**Volume per atom and maximum atomic spin moment of crystals that contain oxygen**

Let's look at 14 crystals that contain oxygen. We use SIESTA with AM05 to calculate their volume per atom and maximum atomic spin moment, and the table sums them up.

```
crystal,structure,volume per atom (Å³),max. spin moment of an atom (μB)
Sr2TaRuO6,P4/mmm,12.6,0.713
BaSrRu2O6,Imm2,12.4,1.063
TaVO4,P-4m2,9.8,1.835
MnPbO4,Cmmm,11.9,2.671
FePO3,R3m,12.5,3.693
V2Mn2O7,C2/m,12.1,4.211
GeNi2O4,I-42m,12.6,1.544
Mn2P2O7,C2/m,11.4,4.590
Ba2TaFeO6,Fm-3m,13.3,3.940
KRuO4,I4_1/a,17.6,0.462
Sc2RuBiO6,R3,12.5,0.765
SrFeNO2,P4/mmm,11.1,1.957
V2MnCdO7,C2,13.0,4.229
NiO,R-3m,8.7,1.194
```

If we plot maximum atomic spin moment against volume per atom for these crystals, we get no clear pattern. The volume per atom doesn't separate BaSrRu2O6 from FePO3 (12.4 Å³ against 12.5 Å³), but the maximum atomic spin moment does: 1.063 μB against 3.693 μB.